# Calculated band gaps of crystals of space group R3

For 7 crystals of space group R3, the band gaps below were calculated with mBJ in VASP. The structures had been relaxed beforehand with a different method, PBE. The mean atomic mass is not a calculated result. It follows from the formula.

| crystal | mean atomic mass (u) | band gap (eV) |
|---|---|---|
| LuAl2GaO6 | 39.5 | 5.752 |
| MgCdSn2O6 | 47.0 | 3.436 |
| GaIn2BiSe6 | 98.2 | 1.189 |
| ScAlGa2S6 | 40.4 | 2.258 |
| Ag3SI | 96.5 | 1.451 |
| AlIn5N6 | 57.1 | 1.199 |
| ScGa2InO6 | 39.5 | 4.476 |

Where the mean atomic mass is higher, the band gap tends to be smaller. An exception: MgCdSn2O6 has a higher mean atomic mass than ScAlGa2S6 (47.0 u against 40.4 u), and still its band gap of 3.436 eV is larger than that of ScAlGa2S6, 2.258 eV.